The table lists the band gap and formation energy of 10 crystals that contain oxygen, calculated with PBE in VASP.

```
crystal     structure  band gap (eV)  formation energy (eV/atom)
CeO2           rutile          1.912                      −3.352
Mg3Cu5O8           Pm          0.000                      −1.227
Sr2ScBiO6        Imm2          1.959                      −2.390
InCuO            Aem2          0.000                      −0.448
TiIr2WO8           Pm          0.000                      −1.621
AlRuBi2O6      P4/mmm          0.000                      −1.347
LuScTaNbO8         P2          3.712                      −3.203
ZrHf2SnO8         R3m          2.555                      −2.930
Ca2TiRuO6       Fm-3m          0.000                      −2.435
Cu3AgO8          Amm2          0.000                       0.054
```

Of the crystals listed, Cu3AgO8 has the highest formation energy, at 0.054 eV/atom, and CeO2 the lowest formation energy, at −3.352 eV/atom. Where the band gap is larger, the formation energy is mostly lower. An exception is ZrHf2SnO8: its band gap is larger than that of CeO2 (2.555 eV against 1.912 eV), yet its formation energy is higher (−2.930 eV/atom against −3.352 eV/atom).